## Overview of shear modulus, band gap, refractive index and static permittivity for crystals of space group Cmc2_1

You'll find 12 crystals of space group Cmc2_1 listed below together with their shear modulus, band gap, refractive index and static permittivity, each calculated with PBEsol using the unnamed plane-wave code.

<table>
<tr><th>crystal</th><th>shear modulus (GPa)</th><th>band gap (eV)</th><th>long-wavelength refractive index</th><th>static relative permittivity</th></tr>
<tr><td>Ga2BP3</td><td>72.8</td><td>1.038</td><td>3.313</td><td>12.3</td></tr>
<tr><td>B3As2N</td><td>169.8</td><td>1.628</td><td>3.063</td><td>10.4</td></tr>
<tr><td>Al3As2P</td><td>40.0</td><td>1.704</td><td>3.026</td><td>11.3</td></tr>
<tr><td>B3P2N</td><td>198.1</td><td>1.601</td><td>2.942</td><td>9.4</td></tr>
<tr><td>Al3P2N</td><td>56.5</td><td>1.813</td><td>2.853</td><td>11.8</td></tr>
<tr><td>AlGa2N3</td><td>110.7</td><td>2.639</td><td>2.320</td><td>9.8</td></tr>
<tr><td>Mg2CdSeS2</td><td>16.5</td><td>2.281</td><td>2.231</td><td>7.8</td></tr>
<tr><td>Al2GaN3</td><td>114.7</td><td>3.285</td><td>2.227</td><td>9.2</td></tr>
<tr><td>YTaO4</td><td>71.4</td><td>3.606</td><td>2.198</td><td>29.4</td></tr>
<tr><td>LuTaO4</td><td>65.0</td><td>3.538</td><td>2.196</td><td>26.1</td></tr>
<tr><td>Ge2N2O</td><td>59.9</td><td>2.757</td><td>2.039</td><td>7.6</td></tr>
<tr><td>Si2N2O</td><td>92.7</td><td>4.939</td><td>1.845</td><td>6.3</td></tr>
</table>

As far as this table goes, knowing the shear modulus of a crystal tells you little about its refractive index. The shear modulus hardly differs between Ga2BP3 (72.8 GPa) and YTaO4 (71.4 GPa), whereas the refractive index does: 3.313 for Ga2BP3, 2.198 for YTaO4. B3P2N has the highest shear modulus in the table, at 198.1 GPa, and Mg2CdSeS2 the lowest, at 16.5 GPa. The 3 crystals that contain boron have a mean shear modulus of 146.9 GPa, compared with 69.7 GPa for the rest.